**Minimum direct gaps of crystals of space group P4/mmm**

For 10 crystals of space group P4/mmm I computed the minimum direct gaps with AM05. The calculations were carried out in VASP, and the table summarizes the results. The crystal structures were relaxed beforehand with r2SCAN. The mean atomic mass column requires no calculation, as it is determined by the formula of each crystal.

| crystal | mean atomic mass (u) | minimum direct gap (eV) |
|---|---|---|
| Ca2ScTaO6 | 40 | 1.961 |
| BaCaTi2O6 | 37 | 2.020 |
| ZrHfPb2O6 | 78 | 2.386 |
| NaLaZr2O6 | 44 | 3.289 |
| La2ScAlO6 | 45 | 2.870 |
| NaLaTi2O6 | 35 | 2.093 |
| CaTi2PbO6 | 44 | 2.018 |
| BaCaZr2O6 | 46 | 3.486 |
| BaCaHf2O6 | 63 | 3.870 |
| Sr2ZrHfO6 | 54 | 3.698 |

The minimum direct gap ranges from 1.961 eV for Ca2ScTaO6 to 3.870 eV for BaCaHf2O6. On the whole, the mean atomic mass rises with the minimum direct gap: where the minimum direct gap is larger, the mean atomic mass is mostly higher too. The trend breaks down for BaCaZr2O6 relative to ZrHfPb2O6. Its minimum direct gap is larger, at 3.486 eV against 2.386 eV, but its mean atomic mass is lower, at 46 u against 78 u. Splitting the table, the 3 crystals that contain titanium average 2.044 eV in minimum direct gap, while the others average 3.080 eV. Along BaCaTi2O6 2.020 eV, BaCaZr2O6 3.486 eV, BaCaHf2O6 3.870 eV, where one element descends its group, each step brings a rise in the minimum direct gap.